## Minimum direct gaps of crystals of two elements

For 10 crystals of two elements, the minimum direct gaps were calculated with HSE06@PBE, using GPAW. The results are given in the following table. These calculations were performed on structures relaxed in advance with PBE+D3(BJ). Values of the mean atomic mass were taken from the chemical formula and did not come from the calculations.

```json
[
  {"crystal": "Bi2Se3", "structure": "C2/c", "minimum direct gap (eV)": 1.230, "mean atomic mass (u)": 131.0},
  {"crystal": "CdI2", "structure": "P3m1", "minimum direct gap (eV)": 3.261, "mean atomic mass (u)": 122.1},
  {"crystal": "BiBr3", "structure": "C2/m", "minimum direct gap (eV)": 3.422, "mean atomic mass (u)": 112.2},
  {"crystal": "HfS2", "structure": "Pa-3", "minimum direct gap (eV)": 1.652, "mean atomic mass (u)": 80.9},
  {"crystal": "CdCl2", "structure": "fluorite", "minimum direct gap (eV)": 3.754, "mean atomic mass (u)": 61.1},
  {"crystal": "ZrCl2", "structure": "R3m", "minimum direct gap (eV)": 2.068, "mean atomic mass (u)": 54.0},
  {"crystal": "SnCl4", "structure": "P2/c", "minimum direct gap (eV)": 3.607, "mean atomic mass (u)": 52.1},
  {"crystal": "AlCl3", "structure": "C2/m", "minimum direct gap (eV)": 6.681, "mean atomic mass (u)": 33.3},
  {"crystal": "SiS2", "structure": "I-42d", "minimum direct gap (eV)": 3.925, "mean atomic mass (u)": 30.7},
  {"crystal": "SF4", "structure": "P2_12_12_1", "minimum direct gap (eV)": 6.527, "mean atomic mass (u)": 21.6}
]
```

In most cases, a larger minimum direct gap was accompanied by a lower mean atomic mass. A comparison of CdI2 and HfS2 gave a contrary result: CdI2 had a larger minimum direct gap (3.261 eV, against 1.652 eV for HfS2), but its mean atomic mass was higher (122.1 u, against 80.9 u). BiBr3 and ZrCl2 also departed from the tendency: the minimum direct gap of BiBr3 was larger (3.422 eV compared with 2.068 eV), but its mean atomic mass (112.2 u) was higher than the mean atomic mass of ZrCl2 (54.0 u).